The table below lists the change in volume per atom and distance to the site's neighbours of 19 point defects in crystals that contain germanium, as calculated with PBE in Quantum ESPRESSO 7.5.

| crystal | crystal structure | defect | change in volume (%) | mean distance to neighbours (Å) |
|---|---|---|---|---|
| Si7GeSn2 | Cm | 14.3% B | -8.35 | 2.1850 |
| Hf2NiPtGe2 | P-4m2 | Ag-doped, cell of 24 atoms | 2.30 | 2.6923 |
| Si3Ge7 | R3m | 16.7% Mn | -3.58 | 2.3478 |
| SrLi2HfGe2 | P-62m | Bi-doped, cell of 36 atoms | 1.31 | 2.8016 |
| Si3Ge4Pb | Pm | 16.7% Bi | 5.32 | 2.8130 |
| LaAl2Ge2 | P-3m1 | In-doped, cell of 30 atoms | 1.49 | 2.7042 |
| Ti2GeC | P6_3/mmc | 25% Al | 1.01 | 2.9849 |
| Mo3Ge | Pm-3n | 25% Ga | 0.03 | 2.7755 |
| Ge | P6_3/mmc | 25% N, −2% biaxial strain in the (0001) plane | -15.42 | 2.2269 |
| Co8Si7Ge | R3 | 6.25% Ru | 1.51 | 2.6043 |
| HfSi5Ge2C4 | Pmm2 | 25% N | -0.17 | 1.9502 |
| Si3Ge3N8 | C2 | B-doped, cell of 28 atoms | -2.44 | 1.6250 |
| Si2Ge3 | R3m | 5.56% P | -0.59 | 2.4012 |
| Si3Ge | R-3m | N-doped, cell of 32 atoms | -3.98 | 2.0587 |
| Mg2SiGeN4 | Pc | C-doped, cell of 32 atoms | 1.08 | 2.0609 |
| Si13Ge | R3m | 7.69% Ga | 1.31 | 2.4545 |
| GeSn4C3 | P-43m | 6.25% Ga | -1.53 | 2.2034 |
| Si2Ge5Sn | Cm | 20% In | 5.75 | 2.6840 |
| Ge4Sn | I-4m2 | 6.25% Sb | 3.51 | 2.7845 |

Looking down the column for change in volume per atom, we find the largest value for Si2Ge5Sn with 20% In (5.75 %) and the smallest for Ge with 25% N (-15.42 %). Crystals with a larger distance to the site's neighbours mostly have a larger change in volume per atom as well. Not every pair fits, however. For Ti2GeC with 25% Al and Si2Ge5Sn with 20% In the distance to the site's neighbours is 2.9849 Å and 2.6840 Å, and the change in volume per atom is 1.01 % and 5.75 %, so the larger distance to the site's neighbours here goes with the smaller change in volume per atom. Likewise, Ge with 25% N and HfSi5Ge2C4 with 25% N do not follow the pattern. The distance to the site's neighbours of Ge with 25% N is larger than that of HfSi5Ge2C4 with 25% N (2.2269 Å and 1.9502 Å respectively), whereas its change in volume per atom is smaller (-15.42 % against -0.17 %). The distance to the site's neighbours of Ge with 25% N (2.2269 Å) is close to that of GeSn4C3 with 6.25% Ga (2.2034 Å). Their change in volume per atom, however, differs clearly: -15.42 % against -1.53 %.